### Worked example: Young's modulus, bulk modulus and maximum zone-centre phonon frequency without LO shift of crystals that contain bismuth

We begin with a table of 12 crystals that contain bismuth, giving the Young's modulus, bulk modulus and maximum zone-centre phonon frequency without LO shift of each as calculated with PET-MAD-S 1.6 in the program UPET.

| crystal | Young's modulus (GPa) | bulk modulus (GPa) | max. phonon at Γ, no LO shift (cm⁻¹) |
|---|---|---|---|
| Rb2AgBiCl6 (P4/mmm) | 22.39 | 24 | 249.87 |
| LiBiPCl (Pmn2_1) | 36.82 | 22 | 331.90 |
| Li3Al2Bi2 (C2/m) | 39.65 | 27 | 386.66 |
| CuAg5Bi2 (Pmm2) | 44.97 | 76 | 143.30 |
| Cs2CuBiF6 (P4/mmm) | 52.17 | 36 | 378.46 |
| GaInBiSb (R3m) | 54.50 | 39 | 186.52 |
| YBi2 (Cmce) | 62.98 | 55 | 134.70 |
| ThBi (NiAs type) | 67.50 | 52 | 122.55 |
| CuBiN2 (I-42d) | 74.13 | 122 | 493.52 |
| Zr3Mo3Bi2 (R32) | 184.83 | 147 | 211.59 |
| TaNbBiAs (Cm) | 198.10 | 134 | 266.14 |
| OsBiP (Pmn2_1) | 238.93 | 147 | 463.95 |

Crystals with a higher Young's modulus tend, on the whole, to have a higher bulk modulus as well. This does not hold for every pair. Although the Young's modulus of GaInBiSb (54.50 GPa) is higher than that of CuAg5Bi2 (44.97 GPa), the bulk modulus of GaInBiSb is lower: 39 GPa against 76 GPa.